Comparing crystals with the rutile structure by lattice parameter a and formation energy

Below you will find 6 crystals with the rutile structure. Their lattice parameter a and formation energy were calculated with PBEsol, and SIESTA was the program used. The column with the mean atomic mass is worked out from the formula and is not an output of the calculations.

```
crystal	mean atomic mass (u)	a (Å)	formation energy (eV/atom)
PbO2	79.73	5.042	-0.82
TiS2	37.33	5.842	-1.35
Ti2N	36.58	4.913	-1.63
MnO2	28.98	4.399	-1.78
VO2	27.65	4.533	-2.53
ZrO2	41.07	4.851	-3.54
```

The highest formation energy belongs to PbO2, at -0.82 eV/atom. At the other end sits ZrO2, whose formation energy of -3.54 eV/atom is the lowest in the table. Next, compare formation energy and lattice parameter a. In this table, a higher formation energy usually goes along with a larger lattice parameter a. Looking closely, MnO2 and ZrO2 do not fit the pattern. The formation energy is -1.78 eV/atom for MnO2 and -3.54 eV/atom for ZrO2, while the lattice parameter a is 4.399 Å for MnO2 and 4.851 Å for ZrO2, so the lattice parameter a of MnO2 is smaller.